Calculated with SevenNet-l3i5 in SevenNet, the mean nearest-neighbour distance, formation energy, elastic constant C33 and elastic constant C44 of 7 crystals that contain lead are collected in the table below.

```
crystal     structure  mean nearest-neighbour distance (Å)  formation energy (eV/atom)  C33 (GPa)  C44 (GPa)
Si11Pb           P3m1                                 2.41                       0.137     101.39      26.08
Na2SnPbO4       P-6m2                                 2.19                      -1.334     133.78      31.56
Ba2RuPbO6      P4/mmm                                 2.22                      -1.669     185.14      56.83
SrPbSb4O12      P-31m                                 2.09                      -1.679      98.67      34.71
Sc2ZnPbO6       P-6m2                                 2.06                      -2.120     205.02      55.30
ZrNbPb2O6      P4/mmm                                 2.23                      -2.149     280.12      40.49
CaHf2PbO6      P4/mmm                                 2.23                      -2.898     335.04      61.21
```

Where the elastic constant C33 is higher, the formation energy is usually lower. Compare Na2SnPbO4 with SrPbSb4O12: the elastic constant C33 is 133.78 GPa against 98.67 GPa, while the formation energy is -1.334 eV/atom against -1.679 eV/atom, so Na2SnPbO4 has the higher formation energy despite the higher elastic constant C33. The elastic constant C33 ranges from 98.67 GPa for SrPbSb4O12 to 335.04 GPa for CaHf2PbO6.